The table lists the minimum direct gaps of 7 crystals that contain indium, calculated with r2SCAN0 in VASP 6.6.1. The geometries come from an earlier relaxation with PBE. The mean atomic mass comes from the formula alone, not from the calculations.

```
crystal    structure  mean atomic mass (u)  minimum direct gap (eV)
GaInAs2         P3m1                  83.6                     0.98
In4AsP3         Amm2                  78.4                     1.81
GaInN2          P3m1                  53.1                     2.17
GaInCu2O4      P-3m1                  47.0                     3.84
ScGa2InO6         R3                  39.5                     5.49
Sc5InN6         Cmmm                  35.3                     2.60
ScAl2InO6         R3                  31.0                     6.25
```

Crystals with a larger minimum direct gap mostly have a lower mean atomic mass. GaInCu2O4 and Sc5InN6 run against this tendency. GaInCu2O4 has the larger minimum direct gap, 3.84 eV against 2.60 eV, but its mean atomic mass, 47.0 u, is higher than the 35.3 u of Sc5InN6. Mean minimum direct gap: 5.19 eV for the 3 crystals that contain oxygen, 1.89 eV for the rest. The minimum direct gap ranges from 0.98 eV for GaInAs2 to 6.25 eV for ScAl2InO6.